**Data set on crystals of four elements: volume per atom, formation energy and density**

For 9 crystals of four elements, the volume per atom, formation energy and density were computed with LDA using VASP, and the results are collected in the following table. The mean atomic mass in the table is not a calculated result but follows from the chemical formula.

| crystal | volume per atom (Å³) | formation energy (eV/atom) | mean atomic mass (u) | density (g/cm³) |
|---|---|---|---|---|
| Ga2GeTe2Se2 (I-4m2) | 23.30 | -0.133 | 89.32 | 6.365 |
| BaNaTa2O6 (P4/mmm) | 12.71 | -3.182 | 61.82 | 8.079 |
| Ge2Sn2Se3S (R-3m) | 22.61 | -0.343 | 81.46 | 5.982 |
| Si4Ge6SnPb (C222) | 23.60 | 0.119 | 72.84 | 5.124 |
| LiTa2AgO6 (R3) | 11.10 | -2.662 | 57.27 | 8.564 |
| ScGe2SbTe5 (P3m1) | 27.57 | -0.406 | 105.55 | 6.357 |
| EuZnSiSe4 (Ama2) | 23.59 | -0.952 | 80.19 | 5.645 |
| BaSrTe2O6 (Pm) | 16.56 | -2.243 | 57.61 | 5.776 |
| BaNaZr2O6 (P4/mmm) | 14.11 | -3.198 | 43.88 | 5.163 |

In general, the formation energy is higher where the volume per atom is larger. This does not hold for ScGe2SbTe5 compared with Ga2GeTe2Se2. With a larger volume per atom, 27.57 Å³ versus 23.30 Å³, ScGe2SbTe5 nonetheless has a lower formation energy, -0.406 eV/atom versus -0.133 eV/atom.